**Films with (010) faces, calculated ionisation energy and minimum direct gap**

Values of ionisation energy and minimum direct gap for 13 films with (010) faces are given below. They were calculated with CP2K at the LDA level. All structures had first been relaxed using r2SCAN.

| crystal | crystal structure | film | ionisation energy (eV) | minimum direct gap (eV) |
|---|---|---|---|---|
| NaCdSb(010) | Pnma | 11.8 Å | 4.097 | 0.3 |
| Al5SbAs3P(010) | Cm | 6.1 Å | 5.303 | 0.4 |
| Al2AsN(010) | Cm | 7.1 Å | 4.534 | 0.5 |
| In3BiS6(010) | P2_1/m | 5.8 Å | 5.615 | 0.6 |
| Sc5GaN6(010) | C2/m | 14.1 Å | 3.798 | 0.6 |
| Al2GaInSb4(010) | Cm | 11.0 Å | 4.868 | 0.7 |
| Al2GaInN4(010) | Cm | 4.8 Å | 5.544 | 1.0 |
| TlAgSe(010) | Pnma | 9.2 Å | 5.086 | 1.1 |
| ZnCdHgTe3(010) | Imm2 | 6.7 Å | 5.220 | 1.2 |
| Cd3Te2Se(010) | Imm2 | 6.7 Å | 5.591 | 1.5 |
| V2O5(010) | Pmmn | 5.8 Å | 6.908 | 1.8 |
| Ga3AlN4(010) | Cm | 6.3 Å | 6.183 | 2.0 |
| MgZnO2(010) | Cm | 4.9 Å | 5.848 | 2.0 |

Al5SbAs3P(010) and ZnCdHgTe3(010) are close in ionisation energy (5.303 eV, 5.220 eV) but not in minimum direct gap (0.4 eV, 1.2 eV). A higher ionisation energy tends to go with a larger minimum direct gap. This is a tendency, not a strict rule. Compare In3BiS6(010) with ZnCdHgTe3(010). The ionisation energy is 5.615 eV for In3BiS6(010) and 5.220 eV for ZnCdHgTe3(010). The minimum direct gap is 0.6 eV for In3BiS6(010) and 1.2 eV for ZnCdHgTe3(010), so In3BiS6(010) has the smaller minimum direct gap despite its higher ionisation energy. Of the crystals listed, 3 contain antimony. Their mean minimum direct gap is 0.5 eV, against 1.2 eV for the others.